# Results for crystals that contain tin, density and volume per atom

For 7 crystals that contain tin I computed the density and volume per atom with PET-OMat-S in UPET, and the results are collected in the table below. The mean atomic mass in the table is not a calculated result but follows directly from the formula.

```
crystal	structure	density (g/cm³)	mean atomic mass (u)	volume per atom (Å³)
GeSnSe4	I-4	4.360	84.5	32.20
SiSn3	P-4m2	4.954	96.1	32.20
ZrPtSn2Se8	C2/m	5.987	96.3	26.71
WSn2	P6_222	11.704	140.4	19.92
Ti2Sn	P6_3/mmc	6.446	71.5	18.41
SnF2	fluorite	5.081	52.2	17.07
Si2GeSnC2	P3m1	4.765	45.3	15.77
```

Crystals with a higher mean atomic mass tend to have a larger volume per atom as well, though the trend is not strict. One pair that goes against the trend is WSn2 and GeSnSe4. The mean atomic mass is 140.4 u for WSn2 and 84.5 u for GeSnSe4, while the volume per atom is 19.92 Å³ and 32.20 Å³, so the volume per atom of WSn2 is smaller despite its higher mean atomic mass.